The table below lists the effective electron mass, effective hole mass and minimum direct gap of 17 crystals of three elements, which we calculate with r2SCAN+D4 in VASP. The calculations start from crystal structures relaxed with r2SCAN. The column for mean atomic mass comes from the formula alone and not from the calculations.

| crystal | electron mass (mₑ) | mean atomic mass (u) | hole mass (mₑ) | minimum direct gap (eV) |
|---|---|---|---|---|
| MgHg4S5 (I-4) | 0.078 | 98.70 | 0.207 | 0.6 |
| Zn5Te3Se2 (Cm) | 0.117 | 86.76 | 0.255 | 1.6 |
| Mg7HgTe8 (Pm) | 0.198 | 86.97 | 0.440 | 1.7 |
| Al2SiO5 (P-1) | 0.417 | 20.26 | 2.407 | 6.8 |
| Cd5Te3Se2 (Cm) | 0.088 | 110.28 | 0.217 | 1.0 |
| MgZnSe2 (R3m) | 0.163 | 61.91 | 0.416 | 2.2 |
| Be7HgTe8 (Pm) | 0.267 | 80.28 | 0.341 | 1.6 |
| BaCu2O2 (I4_1/amd) | 0.369 | 59.28 | 0.961 | 1.7 |
| ZnCd3Se4 (P2_1) | 0.104 | 89.81 | 0.279 | 1.2 |
| AlIn3N4 (Pm) | 0.106 | 53.43 | 0.276 | 0.7 |
| Ba2Bi2O5 (P2_1/c) | 0.587 | 85.85 | 1.462 | 2.4 |
| Ca5ZnO6 (P-6m2) | 0.493 | 30.15 | 3.540 | 3.0 |
| Mg5ZnO6 (P-6m2) | 0.384 | 23.57 | 2.921 | 3.5 |
| Al3SbAs2 (Cm) | 0.324 | 58.76 | 0.253 | 1.5 |
| Al5GaN6 (P31m) | 0.300 | 24.06 | 0.707 | 4.4 |
| Zn5Cd3S8 (P3m1) | 0.211 | 57.54 | 0.638 | 1.7 |
| CaCu2O2 (I4_1/amd) | 0.258 | 39.83 | 0.620 | 1.7 |

The effective electron mass is largest for Ba2Bi2O5, at 0.587 mₑ, and smallest for MgHg4S5, at 0.078 mₑ. Where the effective electron mass is larger, the effective hole mass is mostly larger too.

The tendency does not hold for Al3SbAs2 and Mg7HgTe8. With 0.324 mₑ against 0.198 mₑ, Al3SbAs2 has the larger effective electron mass, yet its effective hole mass is smaller: 0.253 mₑ against 0.440 mₑ. The mean effective electron mass is 0.418 mₑ among the 6 crystals that contain oxygen and 0.178 mₑ among the others.